This table covers 14 films that contain gallium. It shows the work function, mean nearest-neighbour distance and surface energy of each. The values were computed with PBEsol, using VASP.

| crystal | crystal structure | film | work function (eV) | mean nearest-neighbour distance (Å) | surface energy (J/m²) |
|---|---|---|---|---|---|
| GaInN2(10-10) | R-3m | 3.6 Å | 5.36 | 2.036 | 1.71 |
| GaN(110) | rock salt | 13.4 Å | 4.74 | 2.047 | 1.94 |
| GaBSb2(11-20) | R3m | 6.0 Å | 4.07 | 2.237 | 0.48 |
| GaSbP6(11-20) | R3m | 18.2 Å | 4.86 | 2.302 | 0.42 |
| GaNi2Sb(100) | Pmn2_1 | 3.7 Å | 4.51 | 2.394 | 1.23 |
| Al2GaNi2(11-20) | P3m1 | 4.0 Å | 4.66 | 2.403 | 1.76 |
| Al4GaSb3P2(11-20) | R3m | 6.2 Å | 5.01 | 2.500 | 0.66 |
| AlGaRu2(110) | P4/mmm | 6.3 Å | 4.78 | 2.551 | 2.24 |
| GaAu(001) | Pnma | 12.6 Å | 4.31 | 2.593 | 1.07 |
| GaIn2Sb2As(010) | Imm2 | 19.9 Å | 4.51 | 2.619 | 0.47 |
| ScTaAlGa(110) | Pmm2 | 7.1 Å | 4.11 | 2.721 | 1.61 |
| Zr2GaBi(010) | Amm2 | 3.9 Å | 4.04 | 2.776 | 1.55 |
| Ga2AuBi3(11-20) | P6/mmm | 5.4 Å | 3.99 | 2.794 | 0.36 |
| Ca2GaAg(010) | Amm2 | 4.1 Å | 2.60 | 2.797 | 0.73 |

The mean nearest-neighbour distance mostly falls as the work function grows. A few crystals may break this pattern. An exception: AlGaRu2(110) has a work function of 4.78 eV, above the 4.07 eV of GaBSb2(11-20). Its mean nearest-neighbour distance, 2.551 Å, is larger than the 2.237 Å of GaBSb2(11-20). The work function ranges from 2.60 eV to 5.36 eV. The low end is Ca2GaAg(010). The high end is GaInN2(10-10).